## Films that contain gallium: minimum direct gap and ionisation energy

The table lists the minimum direct gap and ionisation energy of 8 films that contain gallium. All values were calculated with MS2 in GPAW. Structures were not relaxed in this step. They had been relaxed beforehand with PBEsol.

```
crystal          crystal structure    film  minimum direct gap (eV)  ionisation energy (eV)
GaIn3As2P2(010)                 Cm   6.2 Å                    0.854                    5.24
GaCuSe2(110)                 I-42d   5.9 Å                    0.975                    5.38
Al4GaP5(100)                   I-4  17.3 Å                    1.512                    5.75
AlGaAsP(010)                Pmc2_1  13.6 Å                    1.583                    5.41
GaAlAs2(11-20)                 R3m  12.1 Å                    1.623                    5.38
GaN(110)               zinc blende   6.4 Å                    2.006                    5.94
GaP(110)               zinc blende  15.4 Å                    2.010                    5.57
Al2GaP3(11-20)                P3m1   3.9 Å                    2.604                    6.18
```

The table shows a tendency. A higher ionisation energy usually comes with a larger minimum direct gap. Al4GaP5(100) and GaAlAs2(11-20) go against this tendency. Al4GaP5(100) has the higher ionisation energy, 5.75 eV against 5.38 eV. Yet its minimum direct gap is smaller, 1.512 eV against 1.623 eV. The largest minimum direct gap in the table belongs to Al2GaP3(11-20), with 2.604 eV. The smallest belongs to GaIn3As2P2(010), with 0.854 eV.